Results of a calculation of outward shift of the neighbours, defect formation energy and maximum shift of a host atom for oxygen vacancies

The table below lists the outward shift of the neighbours, defect formation energy and maximum shift of a host atom of 17 oxygen vacancies, all of which were calculated with PBEsol in the unnamed code.

| crystal | crystal structure | defect | mean outward shift of neighbours (Å) | defect formation energy (eV) | max. shift of a host atom (Å) |
|---|---|---|---|---|---|
| Sr2Ca2Sb2O | Imm2 | O vacancy, cell of 34 atoms | 0.1 | 6.17 | 0.211 |
| ZnCdSn2O6 | R3 | O vacancy (4-fold site), cell of 39 atoms | −0.1 | 3.42 | 0.275 |
| MgZn2O3 | I-4m2 | O vacancy (next to 4 Zn), −2.4% biaxial strain in the (001) plane, cell of 29 atoms | −0.2 | 3.69 | 0.231 |
| AlInCu2O4 | C2/m | O vacancy (next to 2 Al, 1 Cu and 1 In), −0.5% biaxial strain in the (001) plane, cell of 31 atoms | −0.1 | 4.00 | 0.829 |
| Ba3FeBi2O9 | P-3m1 | O vacancy (next to 1 Fe), cell of 29 atoms | 0.0 | 1.19 | 0.499 |
| Si2GeSnO8 | C2 | O vacancy (site 3 of 4), cell of 23 atoms | −0.1 | 3.51 | 0.483 |
| Li4Cd2SiGeO8 | Pm | O vacancy (site 4 of 6), cell of 31 atoms | 0.1 | 3.62 | 0.357 |
| NbVO5 | Cm | O vacancy (next to 1 Nb and 2 V), cell of 27 atoms | 0.0 | 2.48 | 2.530 |
| BaSr2Ti3O9 | P-3m1 | O vacancy (site 1 of 2), cell of 29 atoms | 0.2 | 5.27 | 0.185 |
| MgMn4O6 | P-1 | O vacancy (site 3 of 3), cell of 32 atoms | 0.0 | 4.39 | 0.217 |
| ZrHf2TaO8 | Amm2 | O vacancy (site 6 of 6), cell of 23 atoms | −0.1 | 4.85 | 0.382 |
| BaSrTi2O6 | R3m | O vacancy (5-fold site), cell of 39 atoms | 0.1 | 5.30 | 0.172 |
| YScSi2O7 | C2 | O vacancy (site 2 of 4), cell of 32 atoms | −0.2 | 6.04 | 0.205 |
| BaTiO3 | P4mm | O vacancy (next to 1 Ti), cell of 29 atoms | 0.3 | 5.19 | 0.322 |
| TiIr2WO8 | Immm | O vacancy (next to 2 Ir and 1 Ti), cell of 23 atoms | 0.0 | 3.75 | 0.098 |
| Al3GaO6 | Cm | O vacancy (site 6 of 6), cell of 29 atoms | 0.0 | 6.48 | 0.216 |
| Ca3GeO | Imma | O vacancy, cell of 29 atoms | 0.1 | 6.89 | 0.088 |

Of all the crystals listed, the O vacancy in NbVO5 shows the largest maximum shift of a host atom (2.530 Å) and the O vacancy in Ca3GeO the smallest (0.088 Å). Crystals with a larger maximum shift of a host atom tend to have a lower defect formation energy, although the trend is not strict. Not all crystals follow the trend, as the O vacancy in AlInCu2O4 and the O vacancy in ZnCdSn2O6 show. The maximum shift of a host atom is larger for the O vacancy in AlInCu2O4 (0.829 Å versus 0.275 Å), but the defect formation energy of the O vacancy in AlInCu2O4, 4.00 eV, is higher than that of the O vacancy in ZnCdSn2O6, 3.42 eV.